# Table of band gap and lattice parameter a for crystals of space group F-43m that contain arsenic

Below, the band gap and lattice parameter a are listed for 6 crystals of space group F-43m that contain arsenic. These values were obtained from calculations with PBEsol in VASP.

| crystal | band gap (eV) | a (Å) |
|---|---|---|
| Ga2SbAs | 0.00 | 11.7969 |
| GaInAs2 | 0.00 | 11.7704 |
| Ga2AsP | 0.97 | 11.0987 |
| GaBAs2 | 0.00 | 10.4955 |
| Ga2AsN | 0.00 | 10.2880 |
| InAu4As | 0.00 | 7.7269 |

Within this table, the band gap gives no clear indication of the lattice parameter a. The lattice parameter a ranges from 7.7269 Å for InAu4As to 11.7969 Å for Ga2SbAs.